## Density of states near the Fermi level and mean nearest-neighbour distance of films with (11-20) faces from calculation

Calculations with VASP 6.6.1 at the PBE level yielded the density of states near the Fermi level and mean nearest-neighbour distance reported below for 9 films with (11-20) faces.

| crystal | crystal structure | film | DOS within 0.2 eV of the Fermi level (states/eV per atom) | mean nearest-neighbour distance (Å) |
|---|---|---|---|---|
| InAg2(11-20) | R-3m | 6.3 Å | 0.439 | 2.879 |
| Ti2Al(11-20) | – | 9 Å, Al at the surface | 1.350 | 2.794 |
| MnFeTe2(11-20) | P-3m1 | 8.3 Å | 1.080 | 2.630 |
| Ni2PtSi6(11-20) | P-3m1 | 5.9 Å | 0.519 | 2.336 |
| ZrTiC2(11-20) | R-3m | 4.8 Å | 0.490 | 2.173 |
| Nb2C(11-20) | CdI2 type | 6.3 Å | 0.877 | 2.111 |
| HfMoC(11-20) | P3m1 | 4.7 Å | 0.632 | 2.085 |
| NbMoCN(11-20) | P3m1 | 7.3 Å | 0.422 | 2.084 |
| VN(11-20) | P6_3/mmc | 5.5 Å | 0.621 | 1.924 |

The highest density of states near the Fermi level in the table is found for Ti2Al(11-20), at 1.350 states/eV per atom, and the lowest for NbMoCN(11-20), at 0.422 states/eV per atom. Within this table, the mean nearest-neighbour distance and the density of states near the Fermi level show no clear relation to each other. With mean nearest-neighbour distances of 2.111 Å and 2.084 Å, Nb2C(11-20) and NbMoCN(11-20) are nearly alike in this respect, whereas their densities of states near the Fermi level, 0.877 states/eV per atom and 0.422 states/eV per atom, are clearly not.